**A table of crystals of space group P4/nbm that contain oxygen with their lattice parameter a, band gap and formation energy**

Each row is one of 10 crystals of space group P4/nbm that contain oxygen. The lattice parameter a, band gap and formation energy come from calculations with PBE. The program was VASP.

```
crystal    a (Å)  band gap (eV)  formation energy (eV/atom)
ZrHfO4     5.134          3.824                     -3.4545
HfTiO4     5.090          2.915                     -3.2632
ZrTiO4     5.129          2.880                     -3.2174
ZrNbO4     5.156          0.000                     -2.8844
LaAl2BiO6  5.376          2.873                     -2.6827
ZrGeO4     5.176          3.474                     -2.5099
BaSn2PbO6  5.852          1.159                     -1.7680
SnCO4      5.118          0.000                     -0.9387
PbCO4      5.702          0.000                     -0.7711
GeCO4      4.959          0.000                     -0.6371
```

For the 3 crystals that contain carbon, the band gap averages 0.000 eV. For all the others it averages 2.446 eV. Crystals with a higher formation energy tend to have a smaller band gap. The rule is not strict. Compare BaSn2PbO6 and ZrNbO4. BaSn2PbO6 has the higher formation energy, -1.7680 eV/atom against -2.8844 eV/atom. But its band gap, 1.159 eV, is larger than the 0.000 eV of ZrNbO4.